The Debye temperature, effective electron mass and band gap of 6 crystals of space group R-3m that contain phosphorus were calculated with SIESTA at the PBEsol level and are collected in the table.

| crystal | elastic Debye temperature (K) | electron mass (mₑ) | band gap (eV) |
|---|---|---|---|
| Ca2PBr | 309.6 | 0.47 | 1.53 |
| Ba2PI | 182.4 | 0.46 | 1.45 |
| Ca2PCl | 354.9 | 0.48 | 1.43 |
| Ba2PBr | 197.9 | 0.45 | 1.38 |
| Mg6AsP3 | 460.3 | 0.27 | 0.53 |
| Mg6As3P | 392.2 | 0.09 | 0.53 |

The highest Debye temperature belongs to Mg6AsP3 (460.3 K), the lowest Debye temperature to Ba2PI (182.4 K). In most cases a crystal with a larger band gap has a lower Debye temperature. The tendency does not hold for Ca2PBr against Ba2PI: the band gap is larger for Ca2PBr (1.53 eV against 1.45 eV), whereas its Debye temperature is higher (309.6 K against 182.4 K). For Ba2PI and Ca2PCl the band gap is almost equal (1.45 eV, 1.43 eV), whereas the Debye temperature is 182.4 K for one and 354.9 K for the other.